Here 9 crystals of space group P4/m are compared by their density of states near the Fermi level and mean nearest-neighbour distance, each value calculated with PBE as implemented in CP2K 2026.2.

| crystal | DOS within 0.2 eV of the Fermi level (states/eV per atom) | mean nearest-neighbour distance (Å) |
|---|---|---|
| LaYB4C4 | 0.2 | 1.780 |
| LaScB4C4 | 0.2 | 1.765 |
| Al5CoRh4 | 0.3 | 2.547 |
| ReMoS6 | 0.4 | 2.218 |
| CrReS6 | 0.5 | 2.180 |
| Y4AlPd4Bi | 0.6 | 2.858 |
| Y4Pd4SiBi | 0.6 | 2.832 |
| Y4InPd4Bi | 0.7 | 2.892 |
| CrReSe6 | 0.7 | 2.408 |

Reading down the column, Y4InPd4Bi has the largest mean nearest-neighbour distance, 2.892 Å, and LaScB4C4 the smallest, 1.765 Å. If the rows are compared pairwise, the one with the larger mean nearest-neighbour distance usually also has the higher density of states near the Fermi level. Against the tendency, Al5CoRh4 combines a larger mean nearest-neighbour distance than CrReS6 (2.547 Å against 2.180 Å) with a density of states near the Fermi level that is lower (0.3 states/eV per atom against 0.5 states/eV per atom).